For 15 films with (11-20) faces I computed band gap, ionisation energy and electron affinity at the PBE level in Quantum ESPRESSO. The table gives the values. The crystal structures were relaxed beforehand with PBEsol.

| crystal | crystal structure | film | band gap (eV) | ionisation energy (eV) | electron affinity (eV) |
|---|---|---|---|---|---|
| Al2SbAs(11-20) | R3m | 12.6 Å | 0.68 | 4.947 | 4.266 |
| SiGe2C(11-20) | P3m1 | 7.1 Å | 0.16 | 4.396 | 4.231 |
| HgCdTe2(11-20) | R3m | 9.2 Å | 0.97 | 5.031 | 4.063 |
| CdPbSeS(11-20) | R3m | 6.0 Å | 1.46 | 4.960 | 3.497 |
| MgZnTe2(11-20) | R3m | 8.8 Å | 2.16 | 5.496 | 3.336 |
| CaPbTe2(11-20) | R-3m | 9.0 Å | 1.43 | 4.665 | 3.240 |
| LaAlH6(11-20) | R-3m | 12.9 Å | 2.31 | 5.386 | 3.076 |
| HfSiC2(11-20) | R3m | 11.5 Å | 0.53 | 3.575 | 3.050 |
| BN(11-20) | wurtzite | 8.9 Å | 3.85 | 6.639 | 2.790 |
| SiC(11-20) | wurtzite | 10.8 Å, H-capped | 2.79 | 5.060 | 2.270 |
| CsK3Tl2Br6(11-20) | – | 7 Å, Tl at the surface | 3.41 | 5.656 | 2.246 |
| MgO(11-20) | P6_3/mmc | 10.5 Å | 3.09 | 5.250 | 2.158 |
| YAlN2(11-20) | P3m1 | 6.9 Å | 1.61 | 3.551 | 1.938 |
| Y2O3(11-20) | P-3m1 | 7.3 Å | 2.73 | 4.333 | 1.604 |
| CsKBr2(11-20) | – | 7 Å, Cs at the surface | 3.84 | 5.410 | 1.567 |

The largest value of ionisation energy in this set, 6.639 eV, is that of BN(11-20). The smallest, 3.551 eV, is that of YAlN2(11-20). On the whole, a higher ionisation energy goes with a larger band gap in this table. This does not hold for HgCdTe2(11-20) and Y2O3(11-20). Although HgCdTe2(11-20) has the higher ionisation energy (5.031 eV against 4.333 eV), its band gap of 0.97 eV is smaller than that of Y2O3(11-20), 2.73 eV. With ionisation energies of 5.031 eV and 5.060 eV, HgCdTe2(11-20) and SiC(11-20) are nearly alike in this respect, but not in band gap, which is 0.97 eV and 2.79 eV.